**Point defects in crystals that contain tellurium: change in volume per atom and distance to the site's neighbours**

Below are the calculated change in volume per atom and distance to the site's neighbours of 13 point defects in crystals that contain tellurium. The calculations used r2SCAN as implemented in the unnamed plane-wave code.

```
crystal	crystal structure	defect	change in volume (%)	mean distance to neighbours (Å)
AlCd2AgTe4	Pmm2	I-doped, cell of 32 atoms	1.6	3.135
ThGeTe	I4/mmm	25% Sn	2.2	3.108
GaCd2AgTe4	I-42m	Pb-doped, cell of 32 atoms	2.5	2.988
Pb6Te2Se3S	P3m1	Sb-doped, cell of 36 atoms	-0.1	2.973
LiInTe2	I-42d	Na-doped, cell of 32 atoms	2.0	2.969
GeTe	R3m	12.5% Fe	-3.8	2.920
ZrTe	WC type	Hf-doped, cell of 36 atoms	-0.2	2.914
HfSnTe4	Imma	6.25% Cl	0.6	2.906
MgZn2Te3	Cm	25% Al	-0.4	2.674
MgZn2Hg2Te5	I-4m2	Al-doped, cell of 50 atoms	0.3	2.661
Cd5Te2SeS2	R3m	As-doped, cell of 30 atoms	-1.7	2.577
Ga2TeS2	I4_1md	25% As	-1.1	2.440
GaInTe2	I4/mcm	P-doped, cell of 32 atoms	-3.3	2.376
```

There is a general tendency for a larger change in volume per atom to go with a larger distance to the site's neighbours. The comparison of Al-doped MgZn2Hg2Te5 with GeTe with 12.5% Fe runs against the tendency: the change in volume per atom of Al-doped MgZn2Hg2Te5 is larger (0.3 % against -3.8 %), whereas its distance to the site's neighbours is smaller (2.661 Å against 2.920 Å). In change in volume per atom, the table spans from GeTe with 12.5% Fe, at -3.8 %, up to Pb-doped GaCd2AgTe4, at 2.5 %.